For 11 crystals of three elements, this entry gives degree of spin polarisation near the Fermi level, maximum atomic spin moment, density of states near the Fermi level and mean nearest-neighbour distance as obtained from PBE+rVV10L calculations in VASP.

| crystal | structure | degree of spin polarisation (%) | max. spin moment of an atom (μB) | DOS within 0.2 eV of the Fermi level (states/eV per atom) | mean nearest-neighbour distance (Å) |
|---|---|---|---|---|---|
| Hf2CrN3 | P-3m1 | 10.9 | 2.01 | 0.3 | 2.177 |
| HfMoSe4 | P4/mmm | 25.0 | 1.73 | 0.5 | 2.751 |
| Co6NiPt | P4/mmm | 71.8 | 1.73 | 1.1 | 2.486 |
| Mn2FeNi | P4/mmm | 35.7 | 3.47 | 0.9 | 2.463 |
| Fe6NiPt | P4/mmm | 62.0 | 2.77 | 0.9 | 2.498 |
| V3Ge4Sn | P-43m | 89.0 | 1.01 | 1.0 | 2.483 |
| VMoSi | half-Heusler | 2.8 | 1.17 | 0.7 | 2.539 |
| Mn2FeCo | P4/mmm | 79.8 | 2.77 | 1.0 | 2.437 |
| MnZnNi2 | Pmmm | 3.5 | 3.38 | 0.4 | 2.508 |
| Mn2FePt | P4/mmm | 51.5 | 3.67 | 0.9 | 2.529 |
| VWSi | half-Heusler | 10.0 | 1.04 | 0.8 | 2.551 |

Of the crystals listed, V3Ge4Sn has the highest degree of spin polarisation near the Fermi level, 89.0 %, and VMoSi the lowest, 2.8 %. Crystals with a higher degree of spin polarisation near the Fermi level tend to have a higher density of states near the Fermi level as well. Against the trend, Hf2CrN3 combines a higher degree of spin polarisation near the Fermi level than VMoSi (10.9 % versus 2.8 %) with a lower density of states near the Fermi level (0.3 states/eV per atom versus 0.7 states/eV per atom). The 3 crystals that contain platinum have a mean degree of spin polarisation near the Fermi level of 61.8 %. The others average 32.1 %.